**Calculated mean nearest-neighbour distance and lattice parameter b for crystals of the NiAs type**

We have now calculated the mean nearest-neighbour distance and lattice parameter b for 6 crystals of the NiAs type, using PBE in VASP, and the results are collected in the table.

```
crystal  mean nearest-neighbour distance (Å)  b (Å)
CoSe                                    2.46   6.27
TiSi                                    2.58   6.01
HfSi                                    2.72   6.46
ZrSi                                    2.75   6.47
HfGe                                    2.76   6.60
ZrGe                                    2.79   6.60
```

As a rough rule here, the larger the lattice parameter b, the larger the mean nearest-neighbour distance. CoSe and TiSi go against this. The lattice parameter b of CoSe is larger (6.27 Å versus 6.01 Å), but its mean nearest-neighbour distance, 2.46 Å, is smaller than the 2.58 Å of TiSi.